## The Drude plasma energy, longitudinal speed of sound and product of resistivity and mean free path of crystals with the bcc structure

For 6 crystals with the bcc structure, we calculated the Drude plasma energy, longitudinal speed of sound and product of resistivity and mean free path with LDA in VASP, and the results are listed in the table.

| crystal | Drude plasma energy (eV) | longitudinal speed of sound (km/s) | resistivity × mean free path (×10⁻¹⁶ Ω m²) |
|---|---|---|---|
| W | 8.098 | 5.28 | 7.43 |
| Mo | 9.086 | 6.60 | 5.64 |
| Cr | 7.740 | 7.70 | 5.33 |
| Fe | 7.480 | 6.80 | 4.44 |
| Ta | 9.411 | 4.26 | 4.00 |
| V | 8.770 | 6.02 | 3.23 |

Here Drude plasma energy and longitudinal speed of sound tend to go in opposite directions: where the Drude plasma energy is higher, the longitudinal speed of sound is mostly lower. The tendency does not hold everywhere. Take Mo and W: Mo has the higher Drude plasma energy, 9.086 eV against 8.098 eV, but its longitudinal speed of sound of 6.60 km/s is higher than the 5.28 km/s of W.